## The calculated longitudinal speed of sound, shear modulus, transverse speed of sound and bulk modulus of a set of crystals of space group C2 that contain germanium

For each of 14 crystals of space group C2 that contain germanium, the table gives the longitudinal speed of sound, shear modulus, transverse speed of sound and bulk modulus, computed with PET-OMat-S using the UPET code.

```
crystal,longitudinal speed of sound (km/s),shear modulus (GPa),transverse speed of sound (km/s),bulk modulus (GPa)
ZrTi2VSi6Ge2,7.2,96.5,4.344,134
Zn2Ge2As3P,4.9,40.1,2.874,62
Ti3TaSi4Ge4,6.3,95.1,3.797,135
Mg2Hg2Ge3PbAs8,3.7,22.0,1.979,47
Cd2Ge2As3P,4.2,27.8,2.336,53
Zr2Ti2Si5Ge3,6.5,83.7,3.926,118
HfSiGe2O8,3.1,19.0,2.262,10
ZrTi2TaSi6Ge2,6.6,97.2,3.986,135
GeSnPb6C4,3.3,26.8,1.784,56
TiNbSi3Ge,7.2,106.3,4.393,147
Ti4Al3Si4Ge,7.0,64.1,3.927,117
Hf3GeO8,5.3,15.8,2.082,82
TaWSi2Ge2,5.4,96.5,3.050,174
ZrTi2NbSi6Ge2,7.0,96.4,4.258,132
```

- On the whole, crystals with a higher transverse speed of sound also have a higher longitudinal speed of sound, though the rule is not strict.
- One pair that breaks the pattern is Cd2Ge2As3P and Hf3GeO8. Although Cd2Ge2As3P has a higher transverse speed of sound (2.336 km/s, compared with 2.082 km/s for Hf3GeO8), its longitudinal speed of sound is lower (4.2 km/s, compared with 5.3 km/s).
- The same thing happens with HfSiGe2O8 and Mg2Hg2Ge3PbAs8, whose transverse speeds of sound are 2.262 km/s and 1.979 km/s respectively. Despite the higher transverse speed of sound, HfSiGe2O8 ends up with a longitudinal speed of sound of 3.1 km/s, which is lower than the 3.7 km/s of Mg2Hg2Ge3PbAs8.
- Where only one element changes, going down a group of the periodic table, the longitudinal speed of sound drops each time (ZrTi2VSi6Ge2 7.2 km/s, ZrTi2NbSi6Ge2 7.0 km/s, ZrTi2TaSi6Ge2 6.6 km/s).